## Calculated work function and density of states near the Fermi level of films with (10-10) faces

Using PW91 in SIESTA 5.4.2, we calculate the work function and density of states near the Fermi level for each of 12 films with (10-10) faces. The table shows the values. A relaxation with PBEsol provides the crystal structures for these calculations.

| crystal | crystal structure | film | work function (eV) | DOS within 0.2 eV of the Fermi level (states/eV per atom) |
|---|---|---|---|---|
| PdSe(10-10) | NiAs type | 13.3 Å | 5.20 | 0.5 |
| NiPd(10-10) | R-3m | 4.6 Å | 4.84 | 1.6 |
| NiCu(10-10) | R-3m | 4.3 Å | 4.73 | 1.1 |
| VP(10-10) | NiAs type | 5.4 Å | 4.71 | 1.0 |
| Ru(10-10) | hcp | 14.0 Å | 4.62 | 1.2 |
| TiCrSb2(10-10) | P-3m1 | 7.0 Å | 4.58 | 0.6 |
| TiGaNi(10-10) | P-62m | 17.4 Å | 3.90 | 0.8 |
| TaCrC2(10-10) | R-3m | 4.4 Å | 3.89 | 0.4 |
| Ti2CN(10-10) | R-3m | 4.3 Å | 3.65 | 0.5 |
| ZrTi2N3(10-10) | P-3m1 | 8.0 Å | 3.55 | 0.5 |
| HfN(10-10) | NiAs type | 8.1 Å | 3.14 | 0.3 |
| ScCuSi(10-10) | P-62m | 5.5 Å | 2.90 | 0.5 |

In most cases, a higher density of states near the Fermi level goes with a larger work function. The tendency does not hold for Ru(10-10) and PdSe(10-10). Although Ru(10-10) has the higher density of states near the Fermi level of the two, 1.2 states/eV per atom against 0.5 states/eV per atom, its work function of 4.62 eV is smaller than the 5.20 eV of PdSe(10-10). The comparison of ScCuSi(10-10) with TaCrC2(10-10) gives a further exception. Although ScCuSi(10-10) has the higher density of states near the Fermi level, with 0.5 states/eV per atom against 0.4 states/eV per atom, its work function (2.90 eV) is smaller than the value for TaCrC2(10-10) (3.89 eV). The mean work function comes to 3.45 eV for the 3 crystals that contain nitrogen and to 4.37 eV for the others. PdSe(10-10) has the largest work function in the table, 5.20 eV, and ScCuSi(10-10) has the smallest work function, 2.90 eV.